# Table: shear modulus, Poisson's ratio and transverse speed of sound, crystals that contain oxygen

Below are 19 crystals that contain oxygen with their shear modulus, Poisson's ratio and transverse speed of sound. All values were calculated in SIESTA at the PBEsol+D3(BJ) level.

\begin{tabular}{lrrr}
\hline
crystal & shear modulus (GPa) & Poisson's ratio & transverse speed of sound (km/s) \\
\hline
Ca8Bi4SO (Cmmm) & 32.25 & 0.238 & 2.47 \\
Ba2AgSbO6 (I4/m) & 38.52 & 0.357 & 2.35 \\
SrBiSbO6 (P312) & 38.89 & 0.308 & 2.50 \\
BaSrAgSbO6 (I-4) & 42.26 & 0.351 & 2.52 \\
Sr6SnPbO2 (Fm-3m) & 44.96 & 0.180 & 2.80 \\
CdSnO3 (R32) & 50.94 & 0.352 & 2.66 \\
In2O3 (R-3c) & 60.80 & 0.331 & 2.91 \\
ZnSnO3 (R32) & 61.71 & 0.341 & 3.02 \\
GeO2 (rutile) & 65.48 & 0.360 & 3.29 \\
SrO (rock salt) & 66.68 & 0.232 & 3.57 \\
Sr3MgO4 (Pm-3m) & 71.72 & 0.228 & 3.86 \\
SrMgO2 (P4/mmm) & 80.49 & 0.222 & 4.28 \\
Ca2MgO3 (P-3m1) & 91.33 & 0.219 & 5.08 \\
SrMg3O4 (Pm-3m) & 93.35 & 0.202 & 4.85 \\
AlInO3 (R3c) & 106.17 & 0.251 & 4.12 \\
LuAl3O6 (R3) & 112.82 & 0.265 & 4.26 \\
MgO (rock salt) & 143.07 & 0.166 & 6.30 \\
Al2O3 (R-3c) & 158.57 & 0.232 & 6.31 \\
SiO2 (rutile) & 208.68 & 0.218 & 7.00 \\
\hline
\end{tabular}

- On the whole, crystals with a higher shear modulus also have a higher transverse speed of sound, though not without exception.
- Compare LuAl3O6 with Ca2MgO3: LuAl3O6 has the higher shear modulus (112.82 GPa against 91.33 GPa) but the lower transverse speed of sound (4.26 km/s against 5.08 km/s).
- Averaged over the 3 crystals that contain antimony, the transverse speed of sound is 2.46 km/s. The remaining crystals average 4.17 km/s.